The following table contains the maximum zone-centre phonon frequency without LO shift, band gap and formation energy of 13 crystals that contain magnesium. None of the values are measured. They were obtained from calculations with r2SCAN in the unnamed plane-wave code.

\begin{tabular}{lrrrr}
\hline
crystal & structure & max. phonon at Γ, no LO shift (cm⁻¹) & band gap (eV) & formation energy (eV/atom) \\
\hline
Mg7ZnSe8 & Cmmm & 326.47 & 1.546 & -1.34 \\
Mg2TaAlO6 & Fm-3m & 978.85 & 2.473 & -2.70 \\
MgZn2Te3 & P3m1 & 276.57 & 1.876 & -0.71 \\
MgHg2Te3 & P3m1 & 247.99 & 0.216 & -0.48 \\
MgSiP2 & I-42d & 480.61 & 1.617 & -0.53 \\
La2MgTiO6 & R-3 & 728.98 & 3.698 & -3.56 \\
MgZn3Te4 & P3m1 & 282.48 & 1.841 & -0.67 \\
Mg2BeCd2Te5 & R3m & 464.59 & 1.962 & -0.69 \\
La2MgCdAg4 & P4/mmm & 177.57 & 0.000 & -0.26 \\
MgAl & R-3m & 314.98 & 0.000 & 0.05 \\
MgTiTlAg & F-43m & 222.29 & 0.000 & 0.06 \\
MgGe2TeO6 & Fm-3m & 848.55 & 2.466 & -1.17 \\
MgCd2Te3 & P3m1 & 256.74 & 1.586 & -0.73 \\
\hline
\end{tabular}

The values of maximum zone-centre phonon frequency without LO shift span the interval between La2MgCdAg4, at 177.57 cm⁻¹, and Mg2TaAlO6, at 978.85 cm⁻¹. Crystals with a higher maximum zone-centre phonon frequency without LO shift tend to have a larger band gap as well, although the relation is not strict. A case that does not fit is that of Mg7ZnSe8 and MgZn2Te3. The maximum zone-centre phonon frequency without LO shift is 326.47 cm⁻¹ for Mg7ZnSe8 and 276.57 cm⁻¹ for MgZn2Te3, and the band gap is 1.546 eV and 1.876 eV, so the crystal with the higher maximum zone-centre phonon frequency without LO shift here has the smaller band gap.